Net spin moment per atom and band gap on the k-point mesh computed for a set of crystals that contain oxygen

This table collects calculated net spin moment per atom and band gap on the k-point mesh for 13 crystals that contain oxygen, obtained with r2SCAN in VASP. The geometries used here come from an earlier relaxation with PBE+U. Gaps under 0.1 eV are given as zero.

```
crystal,structure,net moment per atom (μB),gap on the k-point mesh (eV)
MnBPO5,P3_121,0.208,4.22
Na2MnGe3O9,P6_3/m,0.000,2.73
Mn2Se3O8,C2/c,0.000,2.57
CaMn3PtO6,R-3c,0.000,1.83
Rb4VCoO6,Amm2,0.000,1.46
Ba4Ni6SO16,Fmm2,0.000,0.91
Fe2P3O10,P2_1/m,0.000,0.49
Ba5V2BiO10,Cm,0.167,0.41
Ca3FeCoO6,R-3c,0.807,0.00
La2MnIrO6,P2_1/c,0.400,0.00
Na2Mn3InO8,R-3m,0.714,0.00
Rb3Mn8O17,Cm,0.893,0.00
V2MnNiO6,P-1,0.300,0.00
```

The band gap on the k-point mesh tends to fall as the net spin moment per atom rises across the table. MnBPO5 has a larger net spin moment per atom than Ba4Ni6SO16, 0.208 μB against 0.000 μB. Its band gap on the k-point mesh is nevertheless larger, 4.22 eV against 0.91 eV.